## A table of density of states near the Fermi level and Fermi velocity for crystals of the NiAs type

We calculated the density of states near the Fermi level and Fermi velocity of 15 crystals of the NiAs type with LAK, using VASP. The results are shown in the table below. These calculations did not relax the structures themselves. The structures had already been relaxed with PBEsol. We should keep in mind that the mean atomic mass is not a calculated result. It is simply read off from the formula.

| crystal | DOS within 0.2 eV of the Fermi level (states/eV per atom) | mean atomic mass (u) | mean Fermi velocity (×10⁵ m/s) |
|---|---|---|---|
| NiTe | 0.569 | 93.1 | 5.1 |
| GeSn | 0.501 | 95.7 | 11.1 |
| NiGe | 0.448 | 65.7 | 7.5 |
| MoN | 0.434 | 55.0 | 7.4 |
| CoAg | 0.429 | 83.4 | 6.1 |
| MoAs | 0.416 | 85.4 | 6.0 |
| NiSb | 0.406 | 90.2 | 7.6 |
| MoP | 0.398 | 63.5 | 6.3 |
| WN | 0.373 | 98.9 | 8.5 |
| MoC | 0.354 | 54.0 | 3.9 |
| HfN | 0.335 | 96.2 | 5.4 |
| SiGe | 0.332 | 50.4 | 11.7 |
| InS | 0.324 | 73.4 | 6.7 |
| TaN | 0.232 | 97.5 | 5.3 |
| GeC | 0.210 | 42.3 | 6.8 |

In this table, the mean atomic mass and the Fermi velocity do not seem to be related in any clear way. Among these crystals, the Fermi velocity is highest for SiGe, where it reaches 11.7 ×10⁵ m/s. It is lowest for MoC, at 3.9 ×10⁵ m/s.